Summary of minimum optical phonon frequency, elastic constant C11, elastic constant C44 and bulk modulus for crystals of four elements

The table below lists the minimum optical phonon frequency, elastic constant C11, elastic constant C44 and bulk modulus of 11 crystals of four elements, as calculated with MACE-MPA-0 in MACE.

```
crystal      structure  min. optical phonon at Γ (cm⁻¹)  C11 (GPa)  C44 (GPa)  bulk modulus (GPa)
FeMoAsP           P3m1                              150     255.73     168.39              186.00
ScNbGe2O8          I-4                              140     378.48      49.95              194.58
Zn2InPN4           I-4                              139     213.97     101.88              143.70
MnAl5Co2Ni2     P4/mmm                               93     236.03     125.36              153.36
TiTaNbRu3         P4mm                               62     329.58      42.11              202.54
Mn2GaAgTe4       I-42m                               41      48.93      18.43               38.43
RbMgScN2         P-4m2                               20     114.49       0.66               47.28
Cs2GaAuI6       P4/mmm                              -69      34.62       7.39               17.33
MgZrAl2O6       P4/mmm                             -205     359.07     113.46              192.01
HfGe2SnO6         P4/m                             -247     222.78      63.27              158.34
Sr2HfTiO6         P4/m                             -249     276.03      99.39              162.58
```

In general, crystals with a higher elastic constant C11 also have a higher bulk modulus, although the relation is not strict. This does not hold for ScNbGe2O8 and TiTaNbRu3. The elastic constant C11 is 378.48 GPa for ScNbGe2O8 and 329.58 GPa for TiTaNbRu3, whereas the bulk modulus is 194.58 GPa for ScNbGe2O8 and 202.54 GPa for TiTaNbRu3, so that the bulk modulus of ScNbGe2O8 is lower.

Where a frequency in this table is negative, it represents an imaginary mode. A structure with such a mode is not stable in this form.